Volume per atom and band gap for crystals of space group P-43m

For each of 7 crystals of space group P-43m, the file records the volume per atom and band gap as calculated with SCAN using GPAW.

| crystal | volume per atom (Å³) | band gap (eV) |
|---|---|---|
| NbAg3S4 | 27.3 | 1.863 |
| Si3Ge5 | 21.6 | 0.579 |
| Si7Sn | 21.6 | 0.425 |
| AlGa3P4 | 20.5 | 1.910 |
| Si7C | 17.2 | 0.000 |
| Ge5C3 | 14.4 | 0.000 |
| Si4GeC3 | 12.7 | 0.000 |

Taking only the 3 crystals that contain carbon, the mean band gap comes to 0.000 eV. The other crystals give a mean of 1.194 eV. There is a broad tendency for a larger volume per atom to go with a larger band gap. Si3Ge5 and AlGa3P4 go against this tendency. The volume per atom of Si3Ge5 is larger (21.6 Å³ compared with 20.5 Å³), but its band gap, at 0.579 eV, is smaller than the 1.910 eV of AlGa3P4.